For 8 crystals that contain scandium, the band gaps were calculated with PBE using SIESTA 5.4.2, and the results are collected in the following table. Derived from the formula alone, the mean atomic mass is not a calculated result.

| crystal | structure | mean atomic mass (u) | band gap (eV) |
|---|---|---|---|
| ScTaPb2S6 | C2/m | 83.3 | 0.612 |
| LiScAg2Cl6 | Fm-3m | 48.0 | 1.767 |
| ScInN2 | P4/nmm | 46.9 | 0.551 |
| LaScO3 | cubic perovskite | 46.4 | 2.824 |
| Sc2AlIn2N5 | Cm | 41.7 | 1.841 |
| Ca2ScTaO6 | Pmm2 | 40.2 | 2.888 |
| Sc2SeO2 | I4/mmm | 40.2 | 1.177 |
| ScZnAlO4 | R3m | 28.8 | 3.303 |

At one end of the range lies ScZnAlO4, with a band gap of 3.303 eV. At the other lies ScInN2, with 0.551 eV. On the whole, a larger band gap goes with a lower mean atomic mass in this table. LaScO3 and Sc2SeO2 run against this tendency: the band gap of LaScO3 is larger (2.824 eV against 1.177 eV), yet its mean atomic mass is higher (46.4 u against 40.2 u). Taken on their own, the 4 crystals that contain oxygen give a mean band gap of 2.548 eV, against 1.193 eV for the rest.